## Crystals that contain silicon and their effective hole mass, effective electron mass and band gap

The table lists the effective hole mass, effective electron mass and band gap of 14 crystals that contain silicon, calculated with optB88-vdW in CP2K. All values refer to crystal structures that had been relaxed with PBEsol in an earlier step. No calculation is needed for the mean atomic mass, which follows from the composition given by the formula.

```
crystal,structure,hole mass (mₑ),electron mass (mₑ),band gap (eV),mean atomic mass (u)
ZrSi5C6,P3m1,0.269,0.3,0.7,25.3
HfSiC2,P6_3mc,0.407,0.3,1.1,57.6
GeSiC2,R3m,0.434,0.3,1.6,31.2
HfSi5C6,P3m1,0.492,0.5,1.2,32.6
Si4GeC5,P3m1,0.577,0.3,1.8,24.5
Si4SnC5,Cm,0.625,0.3,1.2,29.1
MgAg2SiS4,P1,0.643,0.2,1.2,49.5
ZrSiC2,R3m,0.700,0.5,1.0,35.8
ZrSiC2,P3m1,0.775,0.5,0.6,35.8
Si3N4,P6_3/m,1.013,0.5,4.3,20.0
CrSi2,P6_422,1.112,0.9,0.4,36.1
Si3GeO8,Immm,1.328,0.4,3.8,23.7
TiSiC2,R3m,1.418,0.7,1.3,25.0
KAlSiO4,P6_3,1.975,0.5,4.5,22.6
```

Effective hole mass and effective electron mass are positively correlated in this set: crystals whose effective hole mass is larger mostly have a larger effective electron mass. MgAg2SiS4 and ZrSi5C6 run counter to this tendency. With 0.643 mₑ, MgAg2SiS4 has a larger effective hole mass than ZrSi5C6 with 0.269 mₑ, but a smaller effective electron mass: 0.2 mₑ compared with 0.3 mₑ. Si3GeO8 and HfSi5C6 form another such case. With 1.328 mₑ, Si3GeO8 has a larger effective hole mass than HfSi5C6 with 0.492 mₑ, but its effective electron mass is smaller, at 0.4 mₑ against 0.5 mₑ.